Collected below are 7 crystals of space group P-3m1 and their density of states near the Fermi level, volume per atom and density, each value the result of a PBE calculation in Quantum ESPRESSO 7.5.

| crystal | DOS within 0.2 eV of the Fermi level (states/eV per atom) | volume per atom (Å³) | density (g/cm³) |
|---|---|---|---|
| Zr4Mo2NO | 0.878 | 16.1 | 7.586 |
| RuMoN2 | 0.866 | 10.0 | 9.377 |
| VWN2 | 0.506 | 9.5 | 11.510 |
| Cs2TiWI6 | 0.457 | 39.4 | 5.311 |
| Zr4Al2CN | 0.398 | 16.9 | 5.449 |
| YAl2Ge2 | 0.311 | 21.1 | 4.544 |
| Ga3Ni2 | 0.293 | 14.1 | 7.683 |

VWN2 tops the list for density with 11.510 g/cm³, while YAl2Ge2 comes last with 4.544 g/cm³. As a rule, the density falls as the volume per atom rises in this table.

The tendency has exceptions, among them Cs2TiWI6 and YAl2Ge2. Although the volume per atom of Cs2TiWI6 is larger, at 39.4 Å³ against 21.1 Å³, its density is higher: 5.311 g/cm³ against 4.544 g/cm³. Despite the larger volume per atom of Cs2TiWI6, its density exceeds that of YAl2Ge2. The reason is that its atoms average 125.89 u, compared with 57.63 u for YAl2Ge2. On average, the density comes to 8.480 g/cm³ for the 4 crystals that contain nitrogen, and to 5.846 g/cm³ for the rest. Volumes from PBE usually come out slightly larger than measured ones, so its densities run slightly too low.